Calculated density and mean nearest-neighbour distance for crystals of three elements

In this example, CP2K and LDA were used to calculate the density and mean nearest-neighbour distance for 8 crystals of three elements, and the results are collected in the table below. Only the mean atomic mass is not calculated here. It is simply derived from the formula of each crystal.

```
crystal    structure  mean atomic mass (u)  density (g/cm³)  mean nearest-neighbour distance (Å)
CdGe2I6        P-3m1                   113              5.5                                 2.97
CdSn5O6         P4mm                    67              6.7                                 2.19
ZnSnTe2        P-4m2                   110              5.3                                 2.73
Si3Ge4Sn3        R3m                    73              5.0                                 2.47
Zr2Al4C5        R-3m                    32              4.6                                 2.06
GeSnTe2         R-3m                   112              6.6                                 3.00
ZrTiO4        P2_1/m                    34              5.4                                 1.96
Ga7AsN6          R3m                    46              6.2                                 1.97
```

- Among these crystals, GeSnTe2 has the largest mean nearest-neighbour distance (3.00 Å). The smallest value, 1.96 Å, is found for ZrTiO4.
- As a general pattern, the mean nearest-neighbour distance tends to be larger where the mean atomic mass is higher. Some crystals may not follow it.
- Not every pair follows it. Compare CdGe2I6 and GeSnTe2: the mean atomic mass of CdGe2I6 is 113 u, that of GeSnTe2 is 112 u, but for the mean nearest-neighbour distance we find 2.97 Å for CdGe2I6 and 3.00 Å for GeSnTe2, so the mean nearest-neighbour distance of CdGe2I6 is smaller.